**Calculated values for point defects in crystals that contain oxygen, maximum atomic spin moment and gap between filled and empty levels**

For 15 point defects in crystals that contain oxygen we calculated the maximum atomic spin moment and gap between filled and empty levels with HSE06, using the unnamed code. The results are collected in the table below. Structural relaxation was done separately, with PBEsol, ahead of the calculations reported here.

| crystal | crystal structure | defect | max. spin moment of an atom (μB) | gap between filled and empty levels (eV) |
|---|---|---|---|---|
| MgZnO2 | P3m1 | 11.1% Mn | 4.023 | 2.20 |
| GeTe2O6 | P2_1/c | Cl-doped, cell of 36 atoms | 0.133 | 1.92 |
| Na3VO4 | I-42m | Mo-doped, +2.4% biaxial strain in the (001) plane, cell of 32 atoms | 0.388 | 1.90 |
| HfSiO4 | P2_1 | B-doped, cell of 24 atoms | 0.344 | 1.84 |
| SiGeO4 | C2 | Bi-doped, cell of 36 atoms | 0.199 | 1.58 |
| ZnAg2O4 | I4_1/amd | Cu interstitial, cell of 29 atoms | 0.699 | 0.96 |
| Sc2Si2O7 | C2/m | Sc-on-Si antisite, cell of 33 atoms | 0.450 | 0.96 |
| ZrHf3O8 | Pmm2 | Bi-doped, cell of 24 atoms | 0.144 | 0.92 |
| GdTaO4 | C2/c | 6.25% F | 6.937 | 0.40 |
| Nb2O5 | – | O vacancy (site 4 of 5), sheet, cell of 27 atoms | 0.704 | 0.38 |
| AgMo2BiO8 | I-4 | Pb-doped, cell of 48 atoms | 0.091 | 0.00 |
| CsLiMoO4 | F-43m | Co-doped, cell of 28 atoms | 2.354 | 0.00 |
| ZnGeO3 | R-3 | Ge vacancy, cell of 39 atoms | 0.545 | 0.00 |
| SrCaTi2O6 | I-42m | Sr vacancy, cell of 39 atoms | 0.178 | 0.00 |
| SrTiO3 | I4/mcm | Na-doped, cell of 40 atoms | 0.060 | 0.00 |

Averaged over the 3 crystals that contain silicon, the gap between filled and empty levels is 1.46 eV, compared with 0.72 eV for the remaining crystals. The gap between filled and empty levels and the maximum atomic spin moment of these crystals do not follow each other in any clear way.